### Calculated density and volume per atom of crystals that contain sulfur

Listed here are density and volume per atom for 8 crystals that contain sulfur. They were obtained from calculations with VASP at the vdW-DF level. The mean atomic mass requires no calculation beyond the formula of each crystal.

```
crystal	structure	density (g/cm³)	mean atomic mass (u)	volume per atom (Å³)
PbS	rock salt	7.0	119.63	28.50
HgS	zinc blende	6.7	116.33	28.72
HfS2	CdI2 type	5.5	80.87	24.40
CdS	wurtzite	4.4	72.23	27.46
BaS	rock salt	4.0	84.70	34.83
SnS2	CdI2 type	4.0	60.94	25.59
ZnS	wurtzite	3.8	48.72	21.23
ScS	rock salt	3.4	38.51	18.55
```

BaS has the largest volume per atom in this set (34.83 Å³). The smallest value is that of ScS (18.55 Å³). The volume per atom and the mean atomic mass broadly rise together: a larger volume per atom usually comes with a higher mean atomic mass. The tendency does not hold for BaS compared with PbS. With a larger volume per atom (34.83 Å³, against 28.50 Å³ for PbS), BaS has a lower mean atomic mass, 84.70 u against 119.63 u.